Crystals with the zinc-blende structure that contain oxygen: lattice parameter a and band gap

The table lists the lattice parameter a and band gap of 6 crystals with the zinc-blende structure that contain oxygen. All values were calculated with SCAN in VASP 6.6.1.

```
crystal  a (Å)  band gap (eV)
SnO      5.422          0.000
HgO      5.222          0.000
CdO      5.080          0.000
ZnO      4.552          1.059
MgO      4.547          4.331
BeO      3.792          7.784
```

The lattice parameter a of SnO is the largest in this set, at 5.422 Å. At the other end, BeO has a lattice parameter a of 3.792 Å. Band gap and lattice parameter a tend to move in opposite directions. Where the band gap is larger, the lattice parameter a is usually smaller.